We calculated the change in volume per atom and distance to the site's neighbours of 18 tin-doped crystals that contain phosphorus with PBE in the unnamed plane-wave code. The results are collected in the table.

| crystal | crystal structure | defect | change in volume (%) | mean distance to neighbours (Å) |
|---|---|---|---|---|
| MnP4 | P-1 | Sn-doped, cell of 30 atoms | 3.21 | 2.4526 |
| Al2GaP3 | Cm | Sn-doped, cell of 24 atoms | 2.41 | 2.5750 |
| AlGa2As2P | P3m1 | Sn-doped, cell of 24 atoms | 2.17 | 2.6024 |
| Al5As3P2 | R3m | Sn-doped, cell of 30 atoms | 1.90 | 2.6208 |
| GaInAsP | C222 | Sn-doped, −2.4% biaxial strain in the (110) plane, cell of 32 atoms | 1.75 | 2.6217 |
| GaInP2 | Pmn2_1 | Sn-doped, −2.25% biaxial strain in the (001) plane, cell of 32 atoms | 1.73 | 2.5730 |
| In2AsP | R3m | Sn-doped, cell of 28 atoms | 1.72 | 2.7809 |
| AlGaAsP | I2_12_12_1 | Sn-doped, cell of 32 atoms | 1.67 | 2.6277 |
| Ga4As3P | R3m | Sn-doped, −0.5% biaxial strain in the (0001) plane, cell of 32 atoms | 1.38 | 2.6013 |
| Al5As2P3 | R3m | Sn-doped, cell of 40 atoms | 1.34 | 2.6128 |
| GaIn2P3 | Imm2 | Sn-doped, cell of 30 atoms | 1.05 | 2.6041 |
| AlIn5As2P4 | Cm | Sn-doped, cell of 36 atoms | 0.93 | 2.6473 |
| Ga2In2As3P | R3m | Sn-doped, cell of 32 atoms | 0.88 | 2.6284 |
| AlTlAsP | R3m | Sn-doped, cell of 32 atoms | 0.51 | 2.6017 |
| AlInP2 | P-4m2 | Sn-doped, cell of 32 atoms | 0.43 | 2.5962 |
| InB3Sb2P2 | R3m | Sn-doped, cell of 32 atoms | 0.20 | 2.4583 |
| Al5Sb2As2P | Cm | Sn-doped, cell of 30 atoms | 0.03 | 2.6592 |
| AlGa3Sb2P2 | Cm | Sn-doped, cell of 32 atoms | -0.17 | 2.6167 |

- In this set, Sn-doped MnP4 has the smallest distance to the site's neighbours, 2.4526 Å, and Sn-doped In2AsP the largest, 2.7809 Å.
- A plot of the distance to the site's neighbours against the change in volume per atom would show no clear trend for this set.
- The 11 crystals that contain arsenic have a mean distance to the site's neighbours of 2.6367 Å. For the others, the mean is 2.5537 Å.